Calculated lattice parameter c and maximum atomic spin moment for crystals of space group P6_3mc that contain phosphorus

The table below gives lattice parameter c and maximum atomic spin moment for 6 crystals of space group P6_3mc that contain phosphorus, all calculated with PBE using VASP. These calculations say nothing about whether every crystal listed here can actually be made, and some are known only on paper.

```
crystal     c (Å)  max. spin moment of an atom (μB)
VBi6P4      5.907                               0.0
Na6CrP4     7.088                               0.0
Na6MnSi3P   7.048                               1.1
Na6MnP4     7.046                               1.5
Na6MnAs3P   7.064                               2.0
Ca3Mg3FeP4  6.826                               2.2
```

Maximum atomic spin moment does not follow lattice parameter c in any obvious way in these data. For the crystals that contain manganese, 3 in all, the maximum atomic spin moment averages 1.5 μB. For the remaining ones it averages 0.7 μB. Na6CrP4 and Na6MnSi3P have nearly the same lattice parameter c (7.088 Å and 7.048 Å), but clearly different maximum atomic spin moments (0.0 μB and 1.1 μB).